### Sheets that contain sulfur and their electron affinity and ionisation energy

Listed here are 9 sheets that contain sulfur with their electron affinity and ionisation energy. The values come from calculations with revPBE, run in PySCF. The crystal structures had been relaxed with PBE before these calculations.

\begin{tabular}{lrr}
\hline
crystal & electron affinity (eV) & ionisation energy (eV) \\
\hline
PtS2 & 4.294 & 6.127 \\
Pt3Se2S4 & 4.204 & 5.868 \\
MoS2 & 4.127 & 5.726 \\
Pt3Se4S2 & 4.150 & 5.707 \\
WMo3S8 & 4.044 & 5.681 \\
WMoS4 & 3.940 & 5.626 \\
W3MoS8 & 3.821 & 5.564 \\
WS2 & 3.669 & 5.498 \\
WMoSe2S2 & 3.710 & 5.318 \\
\hline
\end{tabular}

Of the crystals listed, PtS2 has the highest ionisation energy, 6.127 eV, and WMoSe2S2 the lowest, 5.318 eV. Crystals with a higher ionisation energy tend to have a larger electron affinity as well.

MoS2 runs against this tendency: its ionisation energy of 5.726 eV is higher than that of Pt3Se4S2 (5.707 eV), yet its electron affinity, 4.127 eV, is smaller than the 4.150 eV of Pt3Se4S2. The 3 crystals that contain platinum have a mean ionisation energy of 5.901 eV. The others average 5.569 eV.